**Surface energy and mean nearest-neighbour distance: results for films that contain cadmium**

For 12 films that contain cadmium, surface energy and mean nearest-neighbour distance were calculated with PET-MAD-S 1.6+D3(BJ) using UPET 0.3.1. The results are listed below.

| crystal | crystal structure | film | surface energy (J/m²) | mean nearest-neighbour distance (Å) |
|---|---|---|---|---|
| CdHg4Te5(11-20) | R3m | 4.6 Å | 0.271 | 2.7555 |
| Mg2CdO3(100) | C2/m | 6.6 Å | 0.947 | 2.1144 |
| ZnCd4Te4Se(100) | I-4m2 | 6.7 Å | 0.446 | 2.6843 |
| Zn3Cd2S5(11-20) | R3m | 7.8 Å | 0.556 | 2.3168 |
| MgCd3O4(010) | Amm2 | 13.0 Å | 1.037 | 2.0447 |
| CdSnAs2(110) | I-42d | 8.7 Å | 0.694 | 2.5932 |
| Cd4HgTe4Se(010) | Imm2 | 11.4 Å | 0.418 | 2.7358 |
| ZnCd2Te3(100) | I-4m2 | 9.1 Å | 0.406 | 2.6949 |
| CdS(110) | zinc blende | 4.2 Å | 0.496 | 2.4542 |
| CdHgTeS(11-20) | P3m1 | 6.7 Å | 0.304 | 2.5375 |
| Cd4SeS3(010) | Cm | 8.5 Å | 0.499 | 2.4936 |
| CdZnS2(11-20) | R3m | 7.9 Å | 0.560 | 2.3312 |

CdHg4Te5(11-20) has the largest mean nearest-neighbour distance, 2.7555 Å, and MgCd3O4(010) the smallest, 2.0447 Å. The table shows a tendency for mean nearest-neighbour distance to be smaller where surface energy is higher. Compare CdSnAs2(110) and CdS(110): CdSnAs2(110) has the higher surface energy (0.694 J/m², 0.496 J/m²), yet its mean nearest-neighbour distance of 2.5932 Å is larger than that of CdS(110), 2.4542 Å.